17 crystals that contain indium. Columns: minimum direct gaps. Values calculated with r2SCAN+D4, run in VASP. Before the runs, all structures had been relaxed with PBEsol. Note on mean atomic mass: derived from the formula only.

```
crystal,structure,minimum direct gap (eV),mean atomic mass (u)
AlInCdO4,R3m,1.60,45.46
AlGa2InSe6,R3,0.33,75.51
AlIn2N3,Imm2,0.96,49.77
In2O3,Pbcn,1.56,55.53
GaIn3As4,P-43m,0.25,89.23
In2Si2O7,C2/m,3.57,36.16
In2O3,Pnma,0.90,55.53
GaIn3N4,P2/m,0.21,58.78
AlGa2InO6,R3,3.53,37.72
InS,Pnnm,2.00,73.44
InAlN2,R3m,1.27,42.45
AlInO3,R-3c,2.78,37.96
Al2In3P5,I-4m2,1.67,55.33
Al2GaInP4,R3m,1.74,45.30
GaIn3N4,P6_3mc,0.45,58.78
InBr,Cmcm,1.29,97.36
Al2GaInN4,Cm,2.19,36.82
```

Where the minimum direct gap is larger, the mean atomic mass is mostly lower. InS and AlIn2N3 go against the trend. Minimum direct gap: 2.00 eV and 0.96 eV. Mean atomic mass: 73.44 u and 49.77 u, so the mean atomic mass of InS is higher. Pair InAlN2/InBr. Minimum direct gap: 1.27 eV/1.29 eV, nearly equal. Mean atomic mass: 42.45 u/97.36 u, clearly apart. Mean minimum direct gap: 2.32 eV for the 6 crystals that contain oxygen, 1.12 eV for the others.